# Young's modulus and minimum optical phonon frequency of crystals that contain germanium

Listed below are 10 crystals that contain germanium together with their Young's modulus and minimum optical phonon frequency. The values come from PET-OMat-S calculations performed in UPET.

```
crystal     structure  Young's modulus (GPa)  min. optical phonon at Γ (cm⁻¹)
WSiGe            Cmcm                  330.8                           123.61
Mo2SiGe3         Amm2                  312.7                           144.24
ZrHfSi3Ge          Cm                  183.6                            97.69
Ru4Ge3Sn           R3                  166.5                            95.73
GeSn3C2            Cm                  117.7                            40.46
NiPd3Ge4           Pm                  115.9                            82.24
ZrSi5Ge2C4       Pmm2                  106.2                            36.11
CaMgSi2Ge2        R3m                   81.0                            86.88
Ge2Sn3Pb         P3m1                   42.4                            22.25
GePb2C         P6_3mc                   37.9                            21.62
```

In general, the minimum optical phonon frequency rises with the Young's modulus, though not in every case. GeSn3C2 and CaMgSi2Ge2 run counter to this tendency. GeSn3C2 has the higher Young's modulus of the two, 117.7 GPa against 81.0 GPa, but a lower minimum optical phonon frequency, 40.46 cm⁻¹ against 86.88 cm⁻¹. Of the crystals in the table, 3 contain carbon. Their mean minimum optical phonon frequency is 32.73 cm⁻¹, while that of the rest is 93.23 cm⁻¹.

Calculations of this type leave open whether all of these crystals can be made, and a number of them exist only on paper.